For 12 crystals of space group I-4 the table gives minimum direct gap and mean nearest-neighbour distance. The numbers were calculated with HSE06, run in the unnamed plane-wave code. Unlike the other columns, the mean atomic mass is fixed by the formula rather than calculated.

| crystal | minimum direct gap (eV) | mean nearest-neighbour distance (Å) | mean atomic mass (u) |
|---|---|---|---|
| InAu2BS4 | 1.309 | 2.152 | 81.0 |
| InCu2BSe4 | 1.770 | 2.239 | 71.1 |
| BeAg2SnS4 | 2.139 | 2.269 | 59.0 |
| CdCuAgSiS4 | 2.150 | 2.269 | 55.0 |
| AlGaS5 | 2.981 | 2.300 | 36.7 |
| In2CuAgS4 | 1.318 | 2.413 | 66.2 |
| Na2GaInS4 | 3.398 | 2.431 | 44.8 |
| LiAl2AgSe4 | 3.176 | 2.452 | 60.6 |
| AlGaSe5 | 2.479 | 2.454 | 70.2 |
| LiIn2AgS4 | 2.405 | 2.476 | 59.1 |
| Zn2GeSnAs4 | 0.826 | 2.477 | 77.7 |
| AlGaTe5 | 2.062 | 2.698 | 105.0 |

The minimum direct gap spans from Zn2GeSnAs4, at 0.826 eV, to Na2GaInS4, at 3.398 eV. Minimum direct gap and mean atomic mass roughly move against each other: where the minimum direct gap is larger, the mean atomic mass is mostly lower. Take LiAl2AgSe4 and CdCuAgSiS4: the minimum direct gap is larger for LiAl2AgSe4 (3.176 eV against 2.150 eV), but the mean atomic mass is higher (60.6 u against 55.0 u). Compare AlGaSe5 with BeAg2SnS4 as well. The minimum direct gap is larger for AlGaSe5, 2.479 eV against 2.139 eV, yet the mean atomic mass of AlGaSe5 is higher: 70.2 u against 59.0 u for BeAg2SnS4.